Computed density and minimum optical phonon frequency in crystals of space group R-3m

For 20 crystals of space group R-3m, the density and minimum optical phonon frequency were calculated with PBEsol in the unnamed plane-wave code, and the results are collected in the table.

```
crystal     density (g/cm³)  min. optical phonon at Γ (cm⁻¹)
V2SiC                   5.2                            154.7
Ti4NbN5                 6.2                            132.5
TiTaAl2Ru4             10.2                            130.8
Ti3Co4Pt                9.6                            109.3
Zr4C3O                  6.9                            102.9
CuPTe2                  7.0                             99.5
ZrSi5N8                 4.4                             94.3
Hf2Ta3C5               14.0                             87.8
Sc4Zn2CuIr              6.9                             87.2
Li5Zr2                  2.7                             86.5
CdSnTe2                 7.0                             64.7
LiSbSe2                 5.3                             60.3
InCuTe2                 7.5                             55.4
Pt3Ru2                 18.2                             52.8
Pt4GeTe5               11.5                             44.8
GaSb                    5.5                             36.7
Ag6Au7                 14.4                             11.7
Mg3Sn2S2                4.0                            −72.6
BaPt4O8                 8.3                           −103.7
Ge4TeS3                 5.2                           −106.4
```

The density does not follow the minimum optical phonon frequency in any clear way for these crystals. A similar minimum optical phonon frequency does not guarantee a similar density. Hf2Ta3C5 (87.8 cm⁻¹) and Li5Zr2 (86.5 cm⁻¹) are close in minimum optical phonon frequency, yet their density is 14.0 g/cm³ and 2.7 g/cm³. Imaginary phonon frequencies appear in the table as negative values. Wherever they occur, the structure in its present form is not stable.